Crystals of space group P6/mmm that contain cobalt: formation energy, lattice parameter c and volume per atom

Listed below are 7 crystals of space group P6/mmm that contain cobalt together with their formation energy, lattice parameter c and volume per atom. All values were calculated with LDA using CP2K.

| crystal | formation energy (eV/atom) | c (Å) | volume per atom (Å³) |
|---|---|---|---|
| KAl9Co2 | -0.3373 | 3.79 | 16.776 |
| KZn9Co2 | 0.0961 | 3.61 | 16.215 |
| YCo5 | -0.0848 | 3.87 | 12.791 |
| CoSn | -0.0465 | 4.15 | 15.990 |
| KIn9Co2 | -0.1197 | 4.14 | 22.263 |
| KGa9Co2 | -0.2727 | 3.75 | 16.511 |
| KMg9Co2 | 0.1978 | 4.01 | 22.988 |

Of all crystals in the table, KZn9Co2 has the smallest lattice parameter c (3.61 Å) and CoSn the largest (4.15 Å). In this table, lattice parameter c and formation energy do not appear to be related in any clear way. No steady trend in lattice parameter c is found down the group in the series KAl9Co2 3.79 Å, KGa9Co2 3.75 Å, KIn9Co2 4.14 Å.